Here you will find 12 crystals that contain tellurium with their elastic constant C12 and maximum zone-centre phonon frequency without LO shift, each value calculated using SevenNet-l3i5 as implemented in SevenNet 0.13.0.

| crystal | structure | C12 (GPa) | max. phonon at Γ, no LO shift (cm⁻¹) |
|---|---|---|---|
| MnNiTe2 | R-3m | 85.75 | 209.4 |
| ZnPbTe2 | R-3m | 52.05 | 110.9 |
| ZnSnTe2 | R-3m | 44.35 | 111.4 |
| Ta4AlTe8 | F-43m | 42.76 | 278.2 |
| Zn5Te2Se2S | R3m | 40.28 | 287.9 |
| Zn5Te4S | R3m | 35.70 | 278.6 |
| MgZnTe2 | P3m1 | 29.97 | 229.8 |
| Mn2ZnCdTe4 | R3m | 27.91 | 190.8 |
| Mg2HgTe2Se | P3m1 | 27.26 | 266.8 |
| Hg5Te4S | R3m | 26.68 | 217.0 |
| ZnSnTeSe | P3m1 | 21.97 | 192.4 |
| ThTe | rock salt | 10.21 | 144.3 |

If you sort the entries by maximum zone-centre phonon frequency without LO shift, the elastic constant C12 does not follow any clear pattern. For the 3 entries that contain sulfur, the maximum zone-centre phonon frequency without LO shift averages 261.2 cm⁻¹. For all other entries the average is 192.7 cm⁻¹.